**Formation energy, elastic constant C33 and mean nearest-neighbour distance for crystals of space group I-4m2**

Calculated formation energy, elastic constant C33 and mean nearest-neighbour distance of 13 crystals of space group I-4m2 are given below. Method: PET-OMAD-S. Program: UPET. The column of mean atomic mass follows directly from each formula.

| crystal | formation energy (eV/atom) | C33 (GPa) | mean atomic mass (u) | mean nearest-neighbour distance (Å) |
|---|---|---|---|---|
| Si3Sn2C | 0.5012 | 125.77 | 55.6 | 2.29 |
| In2BSb2P | 0.1826 | 98.98 | 85.8 | 2.45 |
| ZrSi4Ge5 | 0.1287 | 121.27 | 56.7 | 2.42 |
| Si3GeC2 | 0.1145 | 248.11 | 30.2 | 1.99 |
| ZrTa3Si4C8 | 0.1001 | 296.05 | 52.7 | 1.96 |
| AlIn6N7 | -0.1900 | 178.94 | 58.1 | 2.11 |
| GaIn2As3 | -0.2193 | 80.04 | 87.4 | 2.56 |
| AlSnBrN2 | -0.2320 | 248.90 | 50.7 | 2.03 |
| NbAl2Ru | -0.3546 | 235.48 | 62.0 | 2.73 |
| ScAl2Ga4AsN8 | -0.6886 | 218.68 | 35.3 | 1.94 |
| TaMoN | -0.7563 | 418.13 | 97.0 | 2.10 |
| KLiMgTe2 | -1.0157 | 33.56 | 65.1 | 2.99 |
| Hf4CN2 | -1.4478 | 403.17 | 107.7 | 2.23 |

As a tendency, mean nearest-neighbour distance is smaller in crystals whose elastic constant C33 is higher. One exception: Hf4CN2, with elastic constant C33 403.17 GPa, has a mean nearest-neighbour distance of 2.23 Å, while ScAl2Ga4AsN8, with elastic constant C33 218.68 GPa, has 1.94 Å. So Hf4CN2 has the higher elastic constant C33 but its mean nearest-neighbour distance is larger. Of the crystals listed, 5 contain nitrogen. Their mean elastic constant C33 is 293.56 GPa, against 154.91 GPa for the others. Of the crystals listed, TaMoN has the highest elastic constant C33 and KLiMgTe2 the lowest.